## Calculated maximum atomic spin moment and Fermi velocity of crystals of three elements

The values below are calculated with PBEsol in FLEUR and cover the maximum atomic spin moment and Fermi velocity of 7 crystals of three elements.

```json
[
  {"crystal": "ErNiSb", "structure": "half-Heusler", "max. spin moment of an atom (μB)": 2.597, "mean Fermi velocity (×10⁵ m/s)": 0.3},
  {"crystal": "CoMoSi", "structure": "half-Heusler", "max. spin moment of an atom (μB)": 0.000, "mean Fermi velocity (×10⁵ m/s)": 1.9},
  {"crystal": "VFeC", "structure": "P3m1", "max. spin moment of an atom (μB)": 0.795, "mean Fermi velocity (×10⁵ m/s)": 2.3},
  {"crystal": "Co2RhW", "structure": "P4/mmm", "max. spin moment of an atom (μB)": 0.156, "mean Fermi velocity (×10⁵ m/s)": 2.6},
  {"crystal": "CoNiPd2", "structure": "P3m1", "max. spin moment of an atom (μB)": 1.948, "mean Fermi velocity (×10⁵ m/s)": 2.8},
  {"crystal": "CoNiMo", "structure": "P3m1", "max. spin moment of an atom (μB)": 0.909, "mean Fermi velocity (×10⁵ m/s)": 3.1},
  {"crystal": "FePdB2", "structure": "Amm2", "max. spin moment of an atom (μB)": 1.361, "mean Fermi velocity (×10⁵ m/s)": 3.6}
]
```

The largest maximum atomic spin moment belongs to ErNiSb, with 2.597 μB. At the other end, the maximum atomic spin moment of CoMoSi is smallest, with 0.000 μB. Across the table, the Fermi velocity does not follow the maximum atomic spin moment in any clear way. The 3 crystals that contain nickel have a mean maximum atomic spin moment of 1.818 μB, and the others one of 0.578 μB.